Band gap, volume per atom, density and formation energy for a set of crystals that contain tellurium

This table holds calculated values of the band gap, volume per atom, density and formation energy for 9 crystals that contain tellurium, obtained with AM05 in SIESTA 5.4.2.

| crystal | band gap (eV) | volume per atom (Å³) | density (g/cm³) | formation energy (eV/atom) |
|---|---|---|---|---|
| Mg2Zn2Te2SeS (Pm) | 1.280 | 27.124 | 4.18 | -0.71 |
| Zn3Te2Se (P-3m1) | 0.000 | 20.999 | 6.99 | -0.20 |
| SrAg4TeC (R3m) | 0.000 | 20.498 | 7.62 | 0.26 |
| MgPbTeSe (R3m) | 0.580 | 27.712 | 6.56 | -0.74 |
| SrAu4TeC (R3m) | 0.000 | 20.866 | 11.54 | 0.35 |
| Hg4TeO7 (F-43m) | 0.000 | 17.543 | 8.22 | -0.37 |
| Bi4P4Te3S3 (P2/m) | 0.000 | 25.464 | 6.70 | 0.10 |
| BaGa2Te4 (Cccm) | 0.572 | 35.184 | 5.31 | -0.81 |
| NaBiTe2 (I4_1/amd) | 0.319 | 32.371 | 6.25 | -0.49 |

The density and the volume per atom largely run against each other: a higher density usually comes with a smaller volume per atom. Compared with Mg2Zn2Te2SeS, NaBiTe2 has a higher density, 6.25 g/cm³ against 4.18 g/cm³, but a volume per atom that is larger, 32.371 Å³ against 27.124 Å³. Although the atoms of NaBiTe2 take up more room than those of Mg2Zn2Te2SeS, NaBiTe2 has the higher density. The mean atomic mass explains this: 121.8 u for NaBiTe2 against 68.2 u for Mg2Zn2Te2SeS.